The following values of density and formation energy were obtained by calculation for 10 crystals of space group R3m that contain phosphorus. All calculations used PBEsol as implemented in VASP. Whether each of these crystals can actually be prepared is not established by such calculations. Some are known only as computed structures.

| crystal | density (g/cm³) | formation energy (eV/atom) |
|---|---|---|
| AsP | 4.788 | 0.03 |
| In5BiSb3P | 5.879 | -0.03 |
| ZnIrP2 | 7.140 | -0.10 |
| In2B5P7 | 4.066 | -0.12 |
| Al4Sb2PN | 3.799 | -0.14 |
| Ga7Sb2As4P | 5.262 | -0.23 |
| AlB4P5 | 2.869 | -0.29 |
| Ga8SbAs2P5 | 4.709 | -0.31 |
| GaB6P7 | 3.327 | -0.31 |
| Al8SbAsP6 | 2.856 | -0.44 |

A higher density mostly goes together with a higher formation energy in this table. Compared with AsP, ZnIrP2 has a higher density, 7.140 g/cm³ against 4.788 g/cm³. Its formation energy, however, is lower: -0.10 eV/atom against 0.03 eV/atom. Likewise, Ga7Sb2As4P has the higher density when compared with In2B5P7, with 5.262 g/cm³ against 4.066 g/cm³. Its formation energy is nevertheless lower: -0.23 eV/atom for Ga7Sb2As4P and -0.12 eV/atom for In2B5P7. A nearly equal density (4.788 g/cm³ for AsP, 4.709 g/cm³ for Ga8SbAs2P5) does not bring an equal formation energy here: the values are 0.03 eV/atom and -0.31 eV/atom.